### Minimum direct gaps computed for crystals of three elements

The minimum direct gaps given here for 11 crystals of three elements are results of LDA calculations carried out with Quantum ESPRESSO. Structures relaxed beforehand with r2SCAN were used. The mean atomic mass column follows directly from the formula, not from the calculations.

```
crystal   structure  mean atomic mass (u)  minimum direct gap (eV)
HfGeO4       P6_3mc                 52.52                     4.50
Cd3Te2Se       Imm2                111.90                     0.24
CdSiP2        I-42d                 50.61                     1.24
InBN2         P-4m2                 38.41                     0.80
Y2Ge2O7        C2/m                 39.55                     3.96
ZrWO5            Pm                 50.72                     1.03
Al3As2P        Imm2                 43.63                     1.50
Pb3Se2S       P-3m1                135.27                     0.28
NaNO3          R-3c                 17.00                     3.27
Cd5SeS4        Imm2                 76.93                     0.58
Y2In3N5        Immm                 59.23                     0.32
```

A tendency is seen for the minimum direct gap to be smaller in crystals whose mean atomic mass is higher. This does not hold for HfGeO4 and InBN2. The mean atomic mass of HfGeO4 is higher, 52.52 u against 38.41 u, while its minimum direct gap is larger, 4.50 eV against 0.80 eV. Averaged over the 4 crystals that contain oxygen, the minimum direct gap is 3.19 eV. Over the other crystals it is 0.71 eV. The largest minimum direct gap in the table is found for HfGeO4 (4.50 eV), the smallest for Cd3Te2Se (0.24 eV).